Poisson's ratio and effective electron mass of crystals of four elements

Here we compare 12 crystals of four elements. For each one the table gives the Poisson's ratio and effective electron mass. The values come from PBEsol calculations in the unnamed plane-wave code.

| crystal | Poisson's ratio | electron mass (mₑ) |
|---|---|---|
| Zn2Si2SbAs3 (C2) | 0.2560 | 0.08 |
| ZnSiSbAs (I2_12_12_1) | 0.2598 | 0.05 |
| Si2GeSn3N8 (Cm) | 0.2641 | 0.25 |
| Zn2GaPN4 (I-4) | 0.2729 | 0.29 |
| ScAlIn2O6 (C2/m) | 0.2867 | 0.30 |
| Si6GeSn5N16 (P1) | 0.2869 | 0.34 |
| Li3Al2GaO6 (Cm) | 0.2880 | 0.38 |
| La2ScAlO6 (C2/m) | 0.2916 | 0.95 |
| Cd2SiSnP4 (I-4) | 0.2967 | 0.11 |
| BaSrTi2O6 (R3m) | 0.3001 | 0.77 |
| Y2ScAlO6 (C2/m) | 0.3142 | 0.93 |
| Cd2BiSbO6 (R3) | 0.3532 | 0.87 |

Zn2Si2SbAs3 shows the lowest Poisson's ratio, 0.2560. Cd2BiSbO6 shows the highest, 0.3532. The table shows a trend. The Poisson's ratio is usually higher in crystals whose effective electron mass is larger.

An exception is ScAlIn2O6 against Cd2SiSnP4: ScAlIn2O6 has the larger effective electron mass of the two (0.30 mₑ against 0.11 mₑ), yet its Poisson's ratio of 0.2867 is lower than that of Cd2SiSnP4 (0.2967). The mean Poisson's ratio is 0.2629 for the 3 crystals that contain zinc and 0.2979 for all others.